Lattice thermal conductivity at 300 K, lattice parameter a and formation energy across a set of crystals of space group P-4m2

The table below lists the calculated lattice thermal conductivity at 300 K, lattice parameter a and formation energy of 6 crystals of space group P-4m2, obtained with PET-MAD-S 1.6+D3(BJ) in UPET.

| crystal | lattice thermal conductivity at 300 K (W/(m K)) | a (Å) | formation energy (eV/atom) |
|---|---|---|---|
| GePbC2 | 79 | 3.4435 | 1.01 |
| CdZnS2 | 13 | 3.9323 | -0.94 |
| In2SbAs | 13 | 4.4295 | -0.26 |
| Li2Zn2AsP | 7 | 4.0672 | -0.67 |
| GeSiC2 | 221 | 3.1457 | -0.01 |
| GeSnC2 | 110 | 3.3796 | 0.58 |

Among these crystals, GeSiC2 has the highest lattice thermal conductivity at 300 K at 221 W/(m K), while Li2Zn2AsP has the lowest at 7 W/(m K). Broadly, crystals with a larger lattice parameter a tend to have a lower lattice thermal conductivity at 300 K. Still, there are departures from the trend, such as In2SbAs and Li2Zn2AsP. Here In2SbAs has the larger lattice parameter a, at 4.4295 Å against 4.0672 Å, while its lattice thermal conductivity at 300 K is higher, at 13 W/(m K) against 7 W/(m K). The mean lattice thermal conductivity at 300 K is 137 W/(m K) among the 3 crystals that contain germanium and 11 W/(m K) among the rest.